## Calculated values for crystals that contain tin, bulk modulus and elastic constant C11

The following table gives calculated bulk modulus and elastic constant C11 for 17 crystals that contain tin. The calculations used MACE-MPA-0 and were carried out in MACE. The mean atomic mass follows from the formula, so it does not depend on the method used.

| crystal | structure | bulk modulus (GPa) | mean atomic mass (u) | C11 (GPa) |
|---|---|---|---|---|
| SnPb3Te3S | P4/mmm | 39.2 | 144.40 | 65 |
| AgPd2Sn | P4/mmm | 105.9 | 109.86 | 145 |
| Mg2CdSnSe4 | P4/mmm | 56.6 | 74.45 | 95 |
| Ta3SnSe6 | P6_3/mcm | 58.1 | 113.54 | 123 |
| MgSn2PbO6 | R3 | 108.5 | 56.49 | 227 |
| KBaNbSnO6 | F-43m | 138.4 | 48.40 | 268 |
| Sr2SnPbO6 | Fm-3m | 129.2 | 59.71 | 251 |
| Sn3N4 | P31c | 112.4 | 58.88 | 166 |
| Si2Sn3 | R3m | 56.2 | 82.46 | 84 |
| Si4SnC5 | R3m | 189.8 | 29.11 | 373 |
| Ge3SnTeSe3 | P4/mmm | 54.9 | 87.64 | 141 |
| Li4ZnAg2Sn | R3m | 41.5 | 53.45 | 85 |
| NiIrSn4 | P4/mmm | 88.7 | 120.96 | 122 |
| Ba2ZrSnO6 | Fm-3m | 140.7 | 58.06 | 260 |
| SnS2 | I-42d | 10.6 | 60.94 | 20 |
| Ti12In2TlSn | P-6m2 | 110.8 | 70.45 | 136 |
| ZrSnC2 | P-4m2 | 100.9 | 58.49 | 175 |

Sorting by elastic constant C11 and by bulk modulus gives broadly similar orders, since crystals with a higher elastic constant C11 tend to have a higher bulk modulus. When Ge3SnTeSe3 and NiIrSn4 are compared, the tendency is reversed: Ge3SnTeSe3 has the higher elastic constant C11, 141 GPa against 122 GPa, yet its bulk modulus is lower, 54.9 GPa against 88.7 GPa. ZrSnC2 and Ti12In2TlSn are a further exception. The elastic constant C11 is higher for ZrSnC2 (175 GPa) than for Ti12In2TlSn (136 GPa), but the bulk modulus does not follow, since 100.9 GPa for ZrSnC2 is lower than 110.8 GPa for Ti12In2TlSn. The mean elastic constant C11 is 252 GPa among the 4 crystals that contain oxygen and 133 GPa among those that do not. The highest elastic constant C11 in the table belongs to Si4SnC5, and the lowest elastic constant C11 belongs to SnS2.